Data set of crystals of space group P4/mmm that contain nitrogen with density and lattice parameter a

The data set covers 13 crystals of space group P4/mmm that contain nitrogen. For each of them it gives the density and lattice parameter a, calculated with PBEsol using ABINIT 10.8.3.

```
crystal   density (g/cm³)   a (Å)
Al5GaN6               4.7  2.8815
HfTi3N4               7.9  3.0419
ZrTi3N4               6.0  3.0556
TiTaCN               10.4  3.0755
HfCrN2               10.4  3.0885
HfTaCN               14.3  3.1539
ZrTaCN               10.9  3.1728
ZrHf3N4              12.3  3.1883
ScInN2                6.5  3.2190
Zr4CN3                7.2  3.2399
Mn2GaNiN              7.9  3.7133
KWN2F                 6.9  3.9316
CsWN2F                8.5  3.9860
```

The largest lattice parameter a in the table belongs to CsWN2F, at 3.9860 Å, and the smallest to Al5GaN6, at 2.8815 Å. Between density and lattice parameter a there is no evident trend across the listed crystals.